# Lead-doped crystals and their distance to the site's neighbours and change in volume per atom

Listed here are 17 lead-doped crystals together with their distance to the site's neighbours and change in volume per atom. The calculations used PBE as implemented in VASP 6.6.1.

| crystal | crystal structure | defect | mean distance to neighbours (Å) | change in volume (%) |
|---|---|---|---|---|
| Mg2ScGa3O8 | Cm | Pb-doped, cell of 28 atoms | 2.22 | 6.596 |
| GaInP2 | R3m | Pb-doped, −1% biaxial strain in the (0001) plane, cell of 32 atoms | 2.66 | 1.077 |
| Al3GaO6 | R-3 | Pb-doped, cell of 40 atoms | 2.27 | 4.379 |
| HfAl3 | I4/mmm | Pb-doped, cell of 36 atoms | 3.00 | 1.775 |
| GaInCu2S4 | I-4 | Pb-doped, cell of 32 atoms | 2.79 | 5.649 |
| GaInAs2 | R3m | Pb-doped, cell of 28 atoms | 2.83 | 2.985 |
| YAl2N3 | P-3m1 | Pb-doped, cell of 24 atoms | 2.28 | 5.138 |
| Cu2O | Pn-3m | Pb-doped, cell of 24 atoms | 2.42 | 5.835 |
| Al4As3P | P-43m | Pb-doped, cell of 32 atoms | 2.77 | 2.667 |
| InAlN2 | Cm | Pb-doped, cell of 36 atoms | 2.28 | 3.722 |
| AlInP2 | Cm | Pb-doped, cell of 32 atoms | 2.70 | 2.905 |
| Au4SnBi | R3 | Pb-doped, cell of 24 atoms | 3.39 | −0.013 |
| Rh2S3 | R-3c | Pb-doped, cell of 30 atoms | 2.70 | 4.316 |
| Al2Ga2GeO8 | C2/m | Pb-doped, cell of 26 atoms | 2.29 | 6.842 |
| GaSb | zinc blende | Pb-doped, cell of 54 atoms | 2.93 | 1.548 |
| Cu5Ag3O4 | P2/m | Pb-doped, cell of 24 atoms | 2.44 | 3.047 |
| AlGaInAs3 | P3m1 | Pb-doped, cell of 24 atoms | 2.76 | 2.087 |

Change in volume per atom ranges from −0.013 % for Pb-doped Au4SnBi up to 6.842 % for Pb-doped Al2Ga2GeO8. As a rule, the entries with a larger distance to the site's neighbours are those with a smaller change in volume per atom. Pb-doped GaInAs2 and Pb-doped GaInP2 go against this: Pb-doped GaInAs2 has the larger distance to the site's neighbours of the two (2.83 Å against 2.66 Å), yet its change in volume per atom is larger, 2.985 % against 1.077 %.